### The mean nearest-neighbour distance, density and band gap of crystals of space group Imm2 that contain oxygen

The table summarizes PBEsol results from Quantum ESPRESSO 7.5 for the mean nearest-neighbour distance, density and band gap of 14 crystals of space group Imm2 that contain oxygen.

| crystal | mean nearest-neighbour distance (Å) | density (g/cm³) | band gap (eV) |
|---|---|---|---|
| Cd3Cu4O7 | 2.005 | 7.31 | 0.00 |
| SrZrAl2O6 | 1.955 | 5.31 | 3.50 |
| NbVO4 | 1.858 | 3.28 | 0.00 |
| Sn2Pb4P2O13 | 1.917 | 8.53 | 0.84 |
| Zr2HfTiO8 | 2.009 | 6.20 | 2.62 |
| Zn4Cd3O7 | 2.018 | 6.25 | 0.00 |
| BaSrRu2O6 | 2.102 | 7.04 | 0.00 |
| ZrHfTi2O8 | 1.964 | 5.96 | 2.37 |
| Sn2Pb4Sb2O13 | 2.081 | 8.42 | 1.24 |
| SrCaRu2O6 | 2.051 | 6.09 | 0.00 |
| TiSi2GeO8 | 1.790 | 4.77 | 1.78 |
| Sr2Ca2Sb2O | 2.749 | 4.45 | 0.78 |
| MgZn2O3 | 1.967 | 4.76 | 1.43 |
| Mg2Cu3O5 | 1.930 | 4.66 | 0.00 |

On average, the band gap comes to 2.83 eV for the 3 crystals that contain zirconium and to 0.55 eV for the others. For these crystals, the band gap and the mean nearest-neighbour distance appear to vary independently of each other.